Crystals that contain germanium: calculated band gap on the k-point mesh and maximum atomic spin moment

For 16 crystals that contain germanium, the table gives the band gap on the k-point mesh and maximum atomic spin moment as we calculate them with PBE+U, using VASP. Zero stands for any gap under 0.1 eV.

```
crystal       structure  gap on the k-point mesh (eV)  max. spin moment of an atom (μB)
LiCrGeO4           Pnma                           2.7                              2.95
Gd3Co6Ge2         Im-3m                           0.0                              7.01
K2Fe3Ge5O14         P-1                           1.2                              3.74
BaCo2Ge2O8           P1                           1.6                              3.04
CrCdGeO5           C2/c                           0.6                              2.23
Eu2Pd5Ge4          Cmce                           0.0                              6.74
V2GeO4       I2_12_12_1                           0.4                              2.67
LiNiGe2O6          C222                           1.7                              2.14
Ca4EuZn5Ge5        P3m1                           0.0                              6.74
MnCdGeO5           C2/c                           0.7                              3.16
MnFeGe2O6          C2/c                           1.5                              4.62
Sr8VGe2O14           C2                           1.9                              0.97
EuHgGe             Imm2                           0.0                              6.76
CsNiGeO4           P6_3                           1.8                              2.11
YVGeO5              P-1                           1.7                              1.91
Eu2Zn6Ge3         P-62m                           0.0                              6.73
```

Sr8VGe2O14 gives the smallest maximum atomic spin moment we find in this table, 0.97 μB, while Gd3Co6Ge2 gives the largest maximum atomic spin moment, 7.01 μB. As a tendency, the table pairs a larger maximum atomic spin moment with a smaller band gap on the k-point mesh.

MnFeGe2O6 and V2GeO4 go against this tendency: MnFeGe2O6 has the larger maximum atomic spin moment (4.62 μB against 2.67 μB), yet its band gap on the k-point mesh is larger, 1.5 eV against 0.4 eV. Likewise, LiCrGeO4 shows the larger maximum atomic spin moment (2.95 μB, compared with 1.91 μB for YVGeO5), while its band gap on the k-point mesh is larger: 2.7 eV against 1.7 eV for YVGeO5. The 11 crystals that contain oxygen have a mean maximum atomic spin moment of 2.69 μB, the others one of 6.80 μB.